Computed maximum shift of a host atom and density of states near the Fermi level of point defects in crystals that contain cobalt

What follows is a table of 16 point defects in crystals that contain cobalt with their maximum shift of a host atom and density of states near the Fermi level. None of the values is measured. All were calculated at the PBE level using the unnamed plane-wave code.

```
crystal      crystal structure                                      defect  max. shift of a host atom (Å)  DOS within 0.4 eV of the Fermi level (states/eV per atom)
CoNiPt                    P3m1         Co-on-Ni antisite, cell of 27 atoms                            0.0                                                       1.17
CoRh                   WC type         Rh-on-Co antisite, cell of 36 atoms                            0.0                                                       1.23
Fe2CoNi5                  Pmmm  Ni vacancy (site 4 of 4), cell of 31 atoms                            0.1                                                       0.83
Co2Ni3PtSi6                 Pm  Ni vacancy (site 2 of 3), cell of 23 atoms                            0.1                                                       0.32
FeCoNiPt                P4/mmm         Ni-on-Pt antisite, cell of 32 atoms                            0.1                                                       0.84
FeCo                      R-3m                Co vacancy, cell of 31 atoms                            0.1                                                       1.16
Al2CoCu                 P4/mmm         Cu-on-Al antisite, cell of 32 atoms                            0.1                                                       0.42
YScCo4B4                P4/mmm                Sc vacancy, cell of 39 atoms                            0.1                                                       0.46
Co2Ni2Si7Ge               Fmm2  Si vacancy (site 3 of 5), cell of 23 atoms                            0.1                                                       0.34
TiCoSi                   P-62m                Co vacancy, cell of 26 atoms                            0.1                                                       0.74
CoAs                      Pnma                As vacancy, cell of 31 atoms                            0.1                                                       0.58
CoNiSi4                   R-3m         Si-on-Co antisite, cell of 36 atoms                            0.2                                                       0.28
TiCoGe                   P-62m            B interstitial, cell of 28 atoms                            0.3                                                       0.80
Co3NiSi8                I4/mmm            C interstitial, cell of 25 atoms                            1.2                                                       0.20
Co2NiSi6                I4/mmm           Si interstitial, cell of 46 atoms                            2.0                                                       0.22
Co4NiSi10                 C2/m           Si interstitial, cell of 46 atoms                            2.1                                                       0.23
```

Of all the crystals listed, the Rh-on-Co antisite in CoRh has the highest density of states near the Fermi level (1.23 states/eV per atom) and the C interstitial in Co3NiSi8 the lowest (0.20 states/eV per atom). If we compare the density of states near the Fermi level with the maximum shift of a host atom, the one generally rises as the other falls, though not in every case. The tendency does not always hold. For the B interstitial in TiCoGe the density of states near the Fermi level is 0.80 states/eV per atom, for the Ni vacancy in Co2Ni3PtSi6 it is 0.32 states/eV per atom. The maximum shift of a host atom of the B interstitial in TiCoGe is 0.3 Å, which is larger than the 0.1 Å of the Ni vacancy in Co2Ni3PtSi6. Among the crystals, 7 contain silicon. Their mean density of states near the Fermi level is 0.33 states/eV per atom, whereas that of the others is 0.83 states/eV per atom.